Table of effective electron mass and band gap for crystals that contain tin

Each row gives one of 8 crystals that contain tin, with the effective electron mass and band gap calculated with revTPSS in VASP. Relaxation of the crystal structures was done first, with r2SCAN.

```json
[
  {"crystal": "ZnCdSn4O10", "structure": "Amm2", "electron mass (mₑ)": 0.200, "band gap (eV)": 0.8},
  {"crystal": "Zr3Sn3N8", "structure": "R3", "electron mass (mₑ)": 0.266, "band gap (eV)": 1.1},
  {"crystal": "BaSn2PbO6", "structure": "P4/mmm", "electron mass (mₑ)": 0.233, "band gap (eV)": 1.4},
  {"crystal": "Si3Sn3N8", "structure": "Pm", "electron mass (mₑ)": 0.283, "band gap (eV)": 1.5},
  {"crystal": "MgSnO2", "structure": "Pmmn", "electron mass (mₑ)": 0.486, "band gap (eV)": 1.7},
  {"crystal": "SnSiO4", "structure": "P321", "electron mass (mₑ)": 0.505, "band gap (eV)": 2.6},
  {"crystal": "KLiSn4Cl10", "structure": "I422", "electron mass (mₑ)": 0.576, "band gap (eV)": 2.9},
  {"crystal": "SrCaHfSnO6", "structure": "F-43m", "electron mass (mₑ)": 0.345, "band gap (eV)": 4.0}
]
```

Crystals with a larger effective electron mass tend to have a larger band gap, though not in every case. SnSiO4 has a larger effective electron mass than SrCaHfSnO6 (0.505 mₑ against 0.345 mₑ). Its band gap, at 2.6 eV, is nevertheless smaller than the 4.0 eV of SrCaHfSnO6. Of the crystals listed, SrCaHfSnO6 has the largest band gap, at 4.0 eV, and ZnCdSn4O10 the smallest, at 0.8 eV.